**Work function, density of states near the Fermi level and mean nearest-neighbour distance of films with (110) faces**

This entry covers 10 films with (110) faces. Their work function, density of states near the Fermi level and mean nearest-neighbour distance come from r2SCAN calculations run in the unnamed plane-wave code.

\begin{tabular}{lrrrrr}
\hline
crystal & crystal structure & film & work function (eV) & DOS within 0.2 eV of the Fermi level (states/eV per atom) & mean nearest-neighbour distance (Å) \\
\hline
YCu(110) & CsCl type & 12.1 Å & 3.25 & 0.72 & 2.883 \\
Hf2Au(110) & – & 9 Å, Au at the surface & 4.00 & 1.21 & 2.877 \\
TiAl(110) & P4/mmm & 8.0 Å & 4.11 & 1.02 & 2.773 \\
Ta2Ni3(110) & P4/nmm & 6.6 Å & 4.68 & 0.61 & 2.491 \\
Pd4As4TeSe3(110) & – & 9 Å, Te at the surface & 4.81 & 0.45 & 2.460 \\
RuSi(110) & CsCl type & 4.1 Å & 4.79 & 0.63 & 2.450 \\
TiCo2Hg(110) & Heusler & 8.6 Å & 4.58 & 0.90 & 2.421 \\
Y4HfN5(110) & I4/m & 16.0 Å & 1.89 & 0.23 & 2.289 \\
WO2(110) & – & 10 Å, O at the surface & 4.91 & 0.35 & 1.940 \\
LaC2(110) & I4/mmm & 16.8 Å & 2.21 & 0.33 & 1.740 \\
\hline
\end{tabular}

The highest density of states near the Fermi level belongs to Hf2Au(110), and the lowest to Y4HfN5(110). In general, where the density of states near the Fermi level is higher, the mean nearest-neighbour distance is larger too, with some exceptions. TiCo2Hg(110) does not fit this tendency. Its density of states near the Fermi level is higher than that of Ta2Ni3(110) (0.90 states/eV per atom against 0.61 states/eV per atom), yet its mean nearest-neighbour distance is smaller (2.421 Å against 2.491 Å). TiAl(110) and YCu(110) are a further exception. TiAl(110) has the higher density of states near the Fermi level (1.02 states/eV per atom against 0.72 states/eV per atom), yet its mean nearest-neighbour distance is smaller (2.773 Å against 2.883 Å).